**Crystals of three elements: density of states near the Fermi level, maximum zone-centre phonon frequency without LO shift and mean nearest-neighbour distance**

Calculations with PBEsol in CP2K give the density of states near the Fermi level, maximum zone-centre phonon frequency without LO shift and mean nearest-neighbour distance of the 10 crystals of three elements shown in the table. The mean atomic mass is not a result of the calculations. It follows directly from the chemical formula.

\begin{tabular}{lrrrrr}
\hline
crystal & structure & mean atomic mass (u) & DOS within 0.2 eV of the Fermi level (states/eV per atom) & max. phonon at Γ, no LO shift (cm⁻¹) & mean nearest-neighbour distance (Å) \\
\hline
AlRu2W & Heusler & 103.24 & 0.977 & 318.90 & 2.630 \\
NbNi2Ge & Pmmn & 70.73 & 0.893 & 292.27 & 2.477 \\
ZnHgAs & half-Heusler & 113.63 & 0.578 & 99.45 & 2.787 \\
SrAlGa & P-6m2 & 61.44 & 0.526 & 290.05 & 2.848 \\
FeNiSi4 & P4/mmm & 37.81 & 0.444 & 399.42 & 2.311 \\
SrPbO3 & cubic perovskite & 68.56 & 0.309 & 630.73 & 2.328 \\
Hf2Si3Ge & C2 & 85.64 & 0.303 & 357.43 & 2.651 \\
SrPtSi3 & I4mm & 73.39 & 0.286 & 374.40 & 2.582 \\
Zn4Se3S & Pm-3m & 66.31 & 0.279 & 187.91 & 2.620 \\
Cd2SeS & P4/mmm & 83.96 & 0.126 & 199.34 & 2.772 \\
\hline
\end{tabular}

Of all entries, SrPbO3 has the highest maximum zone-centre phonon frequency without LO shift (630.73 cm⁻¹) and ZnHgAs the lowest (99.45 cm⁻¹). Crystals with a higher maximum zone-centre phonon frequency without LO shift tend to have a smaller mean nearest-neighbour distance.

Compare SrAlGa and Zn4Se3S: the maximum zone-centre phonon frequency without LO shift is 290.05 cm⁻¹ for SrAlGa and 187.91 cm⁻¹ for Zn4Se3S, so SrAlGa has the higher maximum zone-centre phonon frequency without LO shift. Its mean nearest-neighbour distance, however, is larger: 2.848 Å against 2.620 Å. A further exception is Hf2Si3Ge. Its maximum zone-centre phonon frequency without LO shift is higher than that of NbNi2Ge (357.43 cm⁻¹ against 292.27 cm⁻¹), yet its mean nearest-neighbour distance is larger (2.651 Å against 2.477 Å).